Using the unnamed code, the change in volume per atom, distance to the site's neighbours and substitution energy of 12 chlorine-doped crystals were calculated with PBE. The results are set out in the table below.

| crystal | crystal structure | defect | change in volume (%) | mean distance to neighbours (Å) | substitution energy (eV) |
|---|---|---|---|---|---|
| Ti3O | P-31c | Cl-doped, cell of 48 atoms | 1.93 | 2.3053 | 5.1 |
| Mn2NF | R-3m | Cl-doped, cell of 28 atoms | 6.81 | 2.6822 | 1.3 |
| WMoN2 | P6_3/mmc | Cl-doped, cell of 32 atoms | 3.09 | 2.3638 | 4.8 |
| MoN | P6_3mc | Cl-doped, cell of 32 atoms | 2.97 | 2.4116 | 3.6 |
| ZrHf3O8 | P2/m | Cl-doped, cell of 24 atoms | 5.24 | 2.5465 | 4.4 |
| CdHgTeS | P-4m2 | Cl-doped, cell of 32 atoms | 2.49 | 3.0271 | -0.5 |
| HfWN2 | P-6m2 | Cl-doped, cell of 36 atoms | 2.35 | 2.3828 | 5.3 |
| La4Se3S | Pm-3m | Cl-doped, cell of 32 atoms | 0.36 | 3.1874 | 0.9 |
| CdHgTeSe | R3m | Cl-doped, cell of 28 atoms | 2.30 | 3.0510 | 0.0 |
| W2MoN3 | R32 | Cl-doped, cell of 24 atoms | 4.68 | 2.4386 | 4.4 |
| Pb3TeS2 | P-3m1 | Cl-doped, cell of 24 atoms | -0.75 | 3.2473 | -0.6 |
| GeSnSb2Te5 | Cm | Cl-doped, cell of 36 atoms | 0.22 | 3.1635 | -1.0 |

Looking down the column for substitution energy, we find the highest value for Cl-doped HfWN2 (5.3 eV) and the lowest for Cl-doped GeSnSb2Te5 (-1.0 eV). There is a tendency for substitution energy and distance to the site's neighbours to run in opposite directions: a higher substitution energy generally comes with a smaller distance to the site's neighbours. The tendency has exceptions. One is Cl-doped La4Se3S, which has a higher substitution energy than Cl-doped CdHgTeS (0.9 eV against -0.5 eV) but a distance to the site's neighbours of 3.1874 Å, larger than the 3.0271 Å of Cl-doped CdHgTeS. Among the crystals listed, 4 contain tellurium. Their substitution energy averages -0.5 eV, compared with 3.7 eV for the others.

These are neutral defects, and the energies quoted assume that atoms are exchanged with the pure elements.